### Calculated entropy at 298 K, Grüneisen parameter, mean nearest-neighbour distance and heat capacity at 300 K: crystals with the fluorite structure

Calculated entropy at 298 K, Grüneisen parameter, mean nearest-neighbour distance and heat capacity at 300 K of 14 crystals with the fluorite structure are given below. Method: PBEsol. Program: Quantum ESPRESSO 7.5.

| crystal | entropy at 298 K (J/(K·mol of atoms)) | Grüneisen parameter at 300 K | mean nearest-neighbour distance (Å) | isobaric heat capacity at 300 K (J/(K·mol of atoms)) |
|---|---|---|---|---|
| BaBr2 | 49.1 | 1.8 | 3.2959 | 25.51 |
| SrBr2 | 46.8 | 1.9 | 3.1623 | 25.52 |
| PbCl2 | 45.3 | 2.8 | 2.9963 | 26.16 |
| IrSn2 | 40.3 | 2.0 | 2.7456 | 24.89 |
| PbF2 | 37.3 | 2.7 | 2.5537 | 25.21 |
| NiGe2 | 33.2 | 1.9 | 2.4551 | 24.39 |
| BaF2 | 31.9 | 1.7 | 2.6643 | 23.91 |
| PtSi2 | 26.9 | 1.8 | 2.4915 | 22.61 |
| NiSi2 | 21.7 | 1.7 | 2.3343 | 21.89 |
| BaH2 | 19.6 | 0.8 | 2.7071 | 15.52 |
| LaH2 | 15.9 | 0.8 | 2.4211 | 12.76 |
| NbH2 | 11.3 | 1.2 | 1.9550 | 9.62 |
| ScH2 | 9.3 | 1.0 | 2.0461 | 10.12 |
| VH2 | 8.9 | 1.1 | 1.8031 | 9.05 |

- Mean nearest-neighbour distance: maximum 3.2959 Å (BaBr2), minimum 1.8031 Å (VH2).
- In most cases, the higher the entropy at 298 K, the larger the mean nearest-neighbour distance.
- NiGe2 and BaH2 depart from this. The entropy at 298 K of NiGe2 is higher (33.2 J/(K·mol of atoms) against 19.6 J/(K·mol of atoms)), but its mean nearest-neighbour distance is smaller (2.4551 Å against 2.7071 Å).